Minimum optical phonon frequency and longitudinal speed of sound of crystals that contain lead

We calculated minimum optical phonon frequency and longitudinal speed of sound for 9 crystals that contain lead with PET-OMat-S, using UPET. The table gives the results.

```
crystal,min. optical phonon at Γ (cm⁻¹),longitudinal speed of sound (km/s)
Si6PbC7 (I-4m2),88.1,8.99
Mn6GePb (P4/mmm),113.0,4.32
Pb7Te2S5 (C2/m),-32.5,3.18
Ge3Pb (P-6m2),29.4,3.43
Na2GePbS4 (C2/m),-78.3,3.44
MgPb2Se2S (P3m1),43.9,3.52
Pb6SeS5 (P-3m1),24.2,3.32
BaPbO3 (cubic perovskite),63.3,4.82
Si4GePbN8 (Pm),58.9,7.15
```

The longitudinal speed of sound is highest for Si6PbC7, at 8.99 km/s, and lowest for Pb7Te2S5, at 3.18 km/s. Where the longitudinal speed of sound is higher, the minimum optical phonon frequency is mostly higher as well. Na2GePbS4 departs from this. Its longitudinal speed of sound is higher than that of Pb6SeS5 (3.44 km/s against 3.32 km/s), yet its minimum optical phonon frequency is lower (−78.3 cm⁻¹ against 24.2 cm⁻¹). With almost equal longitudinal speed of sound, 3.43 km/s for Ge3Pb and 3.44 km/s for Na2GePbS4, the two differ clearly in minimum optical phonon frequency: 29.4 cm⁻¹ against −78.3 cm⁻¹. Where the table gives a negative phonon frequency, the frequency is imaginary and the structure is not stable in this form.